Calculations with UPET at the PET-OMAD-S level yielded the mean nearest-neighbour distance, Debye temperature and elastic constant C33 reported below for 18 crystals that contain tungsten. Unlike the other columns, the mean atomic mass was obtained from the formula rather than from the calculations. It should be kept in mind that calculations of this kind leave open whether every one of these crystals can be made, as some exist only on paper.

| crystal | mean nearest-neighbour distance (Å) | mean atomic mass (u) | elastic Debye temperature (K) | C33 (GPa) |
|---|---|---|---|---|
| Nb2WCN2 (P3m1) | 2.1869 | 68.28 | 654.1 | 718 |
| WMoO6 (P4/mmm) | 1.8979 | 46.97 | 636.0 | 588 |
| TiWCN (R3m) | 2.1147 | 64.43 | 606.6 | 481 |
| WMoSi2C4 (P3m1) | 1.9282 | 48.00 | 522.0 | 467 |
| W5Mo4 (P-3m1) | 2.7194 | 144.78 | 353.9 | 418 |
| NbWSi4 (P4/mmm) | 2.6233 | 64.85 | 572.0 | 401 |
| NbW4 (R-3m) | 2.7386 | 165.65 | 324.7 | 400 |
| ZrVWC2 (R3m) | 2.1268 | 70.01 | 484.0 | 400 |
| TiWSi2C4 (P3m1) | 1.9247 | 41.99 | 524.0 | 398 |
| Al2W3Mo3 (R32) | 2.5399 | 111.67 | 438.1 | 386 |
| VWPC (R3m) | 2.1737 | 69.44 | 421.2 | 345 |
| TiAlWC (P6_3mc) | 2.2636 | 67.67 | 511.7 | 309 |
| Hf3WO8 (P-4m2) | 2.0652 | 70.61 | 443.8 | 293 |
| TiW2 (I4/mmm) | 2.6987 | 138.52 | 282.4 | 278 |
| Ta8W (I4/mmm) | 2.7940 | 181.27 | 172.3 | 223 |
| WO3 (P4/nmm) | 1.8337 | 57.96 | 509.6 | 214 |
| WSe3 (P6/mmm) | 2.4523 | 105.19 | 234.4 | 169 |
| WPbSe4 (I4_1/a) | 2.4464 | 117.82 | 129.9 | 41 |

The Debye temperature and the elastic constant C33 tend to increase together, so that crystals whose Debye temperature is higher mostly show a higher elastic constant C33. For TiAlWC and W5Mo4 the tendency does not hold. With 511.7 K, the Debye temperature of TiAlWC is higher than the 353.9 K of W5Mo4, yet its elastic constant C33, 309 GPa, is lower than 418 GPa. Of all entries, Nb2WCN2 shows the highest elastic constant C33, 718 GPa, and WPbSe4 the lowest, 41 GPa.